Elemental crystals: basal-plane Drude plasma energy, basal-plane product of resistivity and mean free path and density from calculation

This table gathers basal-plane Drude plasma energy, basal-plane product of resistivity and mean free path and density for 6 elemental crystals. All of them came from PBEsol calculations run in the unnamed plane-wave code.

| crystal | structure | basal-plane Drude plasma energy (eV) | basal-plane product of resistivity and mean free path (×10⁻¹⁶ Ω m²) | density (g/cm³) |
|---|---|---|---|---|
| Ir | hcp | 8.667 | 4.92 | 22.6 |
| Ir | P4_2/mnm | 5.904 | 6.38 | 22.4 |
| In | I4/mmm | 10.527 | 7.31 | 7.5 |
| In | R-3m | 9.517 | 7.87 | 7.4 |
| In | hcp | 9.741 | 7.74 | 7.4 |
| Al | hcp | 12.534 | 4.94 | 2.7 |

Broadly, the crystals with the higher basal-plane Drude plasma energies were those with the lower densities. One exception was In (I4/mmm) compared with In (R-3m). Its basal-plane Drude plasma energy was higher, at 10.527 eV versus 9.517 eV, but its density, at 7.5 g/cm³, was higher than the 7.4 g/cm³ of In (R-3m). At one end of the range was Al, with a basal-plane Drude plasma energy of 12.534 eV. At the other was Ir (P4_2/mnm), with 5.904 eV.